Calculated defect formation energy and maximum shift of a host atom for point defects in crystals that contain selenium

We have now calculated the defect formation energy and maximum shift of a host atom for 14 point defects in crystals that contain selenium, using rev-vdW-DF2 in CP2K, and the results are collected in the table.

| crystal | crystal structure | defect | defect formation energy (eV) | max. shift of a host atom (Å) |
|---|---|---|---|---|
| TaMoSe2S2 | P-6m2 | Ta interstitial, cell of 25 atoms | 0.5 | 0.2 |
| Hf5SeS9 | P3m1 | Se-on-S antisite (site 9 of 9), cell of 45 atoms | 0.6 | 0.1 |
| ZrSeS | P6_3mc | Se interstitial, cell of 25 atoms | 0.7 | 1.2 |
| WMoTe2Se2 | P-6m2 | W-on-Mo antisite, cell of 24 atoms | 0.7 | 0.0 |
| Se | P3_121 | H interstitial, +3% biaxial strain in the (0001) plane, cell of 28 atoms | 0.9 | 0.5 |
| ZrPtTeSe3 | P3m1 | Se-on-Pt antisite, cell of 24 atoms | 1.5 | 0.2 |
| PtSn2Se5S | P3m1 | S-on-Sn antisite (site 2 of 2), cell of 36 atoms | 1.6 | 0.1 |
| SnPbTeSe | R3m | Sn vacancy, cell of 27 atoms | 1.7 | 0.2 |
| Sn2TeSe2S | Pm | Sn vacancy (next to 1 S, 3 Se and 2 Te), cell of 23 atoms | 1.9 | 1.1 |
| In2SeS | R3m | Se vacancy, cell of 27 atoms | 1.9 | 0.4 |
| Ge2PbTe2Se | P3m1 | Te vacancy (6-fold site), cell of 23 atoms | 2.3 | 0.9 |
| W3Se2S4 | P3m1 | Se interstitial, cell of 37 atoms | 2.7 | 1.8 |
| Bi2SeO2 | I4/mmm | Bi vacancy, cell of 24 atoms | 4.5 | 0.1 |
| TaWSe2S2 | P-6m2 | S-on-W antisite, cell of 24 atoms | 4.8 | 0.1 |

We see no clear relation between the defect formation energy and the maximum shift of a host atom in this table. The Se interstitial in W3Se2S4 comes out on top for maximum shift of a host atom with 1.8 Å, while the W-on-Mo antisite in WMoTe2Se2 sits at the bottom with 0.0 Å. We treat the defects as neutral, with energies given for exchange of atoms with the pure elements.